# Calculated volume per atom and density of crystals of space group F-43m

Ran 7 crystals of space group F-43m in UPET with PET-OMat-S. The table lists the resulting volume per atom and density. Mean atomic mass was taken from the chemical formula. No calculation involved.

| crystal | mean atomic mass (u) | volume per atom (Å³) | density (g/cm³) |
|---|---|---|---|
| Be4TeO7 | 23 | 9.368 | 4.1 |
| AlCo4SiO8 | 30 | 9.965 | 5.0 |
| TiCoNiRu | 67 | 12.890 | 8.6 |
| GeSn5N8 | 56 | 13.053 | 7.1 |
| LiInCuAu | 96 | 15.938 | 10.0 |
| Si8Ge7C | 47 | 20.187 | 3.8 |
| Na2InTl | 91 | 27.243 | 5.6 |

Na2InTl has the largest volume per atom in the table, 27.243 Å³. Be4TeO7 has the smallest, 9.368 Å³. Where the mean atomic mass is higher, the volume per atom is mostly larger as well. One case that does not fit: TiCoNiRu against Si8Ge7C. The mean atomic mass of TiCoNiRu is higher (67 u against 47 u). Its volume per atom is smaller (12.890 Å³ against 20.187 Å³).